Here we report the density and Poisson's ratio for 13 crystals of space group I-4m2 that contain tin, all calculated with MACE-MPA-0 using MACE.

| crystal | density (g/cm³) | Poisson's ratio |
|---|---|---|
| Si4SnC5 | 4.18 | 0.240 |
| HfSi2SnO8 | 6.06 | 0.307 |
| Si3Ge5Sn2 | 4.68 | 0.314 |
| GeSnO4 | 5.60 | 0.317 |
| Si2Sn | 3.87 | 0.317 |
| Si3GeSn2 | 4.29 | 0.320 |
| HfGe2SnO8 | 6.65 | 0.327 |
| Ge5Sn2Pb3 | 6.62 | 0.329 |
| ZrHfSiSnO8 | 6.05 | 0.361 |
| Hf2SiSnO8 | 7.12 | 0.378 |
| SnSbO4 | 5.64 | 0.392 |
| CuAg2Sn | 9.27 | 0.413 |
| SmFeNiSn2 | 8.11 | 0.423 |

- Si2Sn shows the lowest density (3.87 g/cm³), while CuAg2Sn shows the highest (9.27 g/cm³).
- A higher density generally goes with a higher Poisson's ratio in this table.
- HfSi2SnO8 and Si3GeSn2 run against this tendency: HfSi2SnO8 has the higher density (6.06 g/cm³ against 4.29 g/cm³), yet its Poisson's ratio is lower (0.307 against 0.320).
- The mean density is 5.18 g/cm³ among the 7 crystals that contain silicon and 6.98 g/cm³ among the others.
- GeSnO4 and SnSbO4 have nearly the same density (5.60 g/cm³ and 5.64 g/cm³) but clearly different Poisson's ratios (0.317 and 0.392).